Calculated minimum direct gaps of crystals that contain scandium

This table holds the minimum direct gaps for 11 crystals that contain scandium. None of it is measured: the numbers were computed with SCAN, using VASP 6.6.1. Keep in mind that the geometries were taken from a PBE relaxation done beforehand. Unlike the other columns, the mean atomic mass is simply worked out from the formula.

| crystal | structure | minimum direct gap (eV) | mean atomic mass (u) |
|---|---|---|---|
| Y2Sc2AlN5 | I4mm | 0.507 | 36.47 |
| Sc2GaIn3N6 | P4mm | 0.676 | 49.01 |
| ScAlSb2 | R3m | 1.491 | 78.86 |
| LaSc2BiO6 | R32 | 2.045 | 53.38 |
| Sc2AlN3 | Immm | 2.075 | 26.49 |
| ScH2F | P4/mmm | 2.695 | 16.49 |
| ScInN2 | R-3m | 2.732 | 46.95 |
| ScTaO4 | Cmmm | 2.900 | 48.32 |
| LaYSc2O6 | Pm | 3.899 | 41.37 |
| YScO3 | Pnma | 5.034 | 36.37 |
| LuScO3 | Pnma | 5.165 | 53.58 |

As far as this table goes, the minimum direct gap and the mean atomic mass are not related in any obvious way. The largest minimum direct gap belongs to LuScO3, with 5.165 eV, and the smallest minimum direct gap to Y2Sc2AlN5, with 0.507 eV.